Table 1 lists the minimum direct gap, electron affinity and ionisation energy of 7 films that contain thallium. I calculated all values with PBE in GPAW. For the geometries, I used structures relaxed beforehand with a different method, PBEsol.

| crystal | crystal structure | film | minimum direct gap (eV) | electron affinity (eV) | ionisation energy (eV) |
|---|---|---|---|---|---|
| NaTlF2(11-20) | R-3m | 7.0 Å | 3.11 | 2.22 | 5.32 |
| KTlBr2(11-20) | P-3m1 | 9.0 Å | 3.17 | 2.26 | 5.43 |
| ScTlSe2(11-20) | R-3m | 3.9 Å | 1.98 | 3.49 | 5.47 |
| InTlSe2(101) | I4/mcm | 7.8 Å | 1.58 | 3.57 | 4.90 |
| GaTlAsP(11-20) | P3m1 | 4.1 Å | 1.72 | 3.74 | 5.42 |
| GaTlTe2(101) | I4/mcm | 10.5 Å | 0.93 | 4.11 | 4.62 |
| In2TlP3(11-20) | P3m1 | 6.3 Å | 0.99 | 4.38 | 5.06 |

- In this set, the minimum direct gap is largest for KTlBr2(11-20) and smallest for GaTlTe2(101), at 3.17 eV and 0.93 eV respectively.
- As a rule, though not without exception, a crystal with a larger minimum direct gap has a smaller electron affinity here.
- The trend breaks down for KTlBr2(11-20) relative to NaTlF2(11-20). Its minimum direct gap is larger, at 3.17 eV against 3.11 eV, but its electron affinity is larger, at 2.26 eV against 2.22 eV.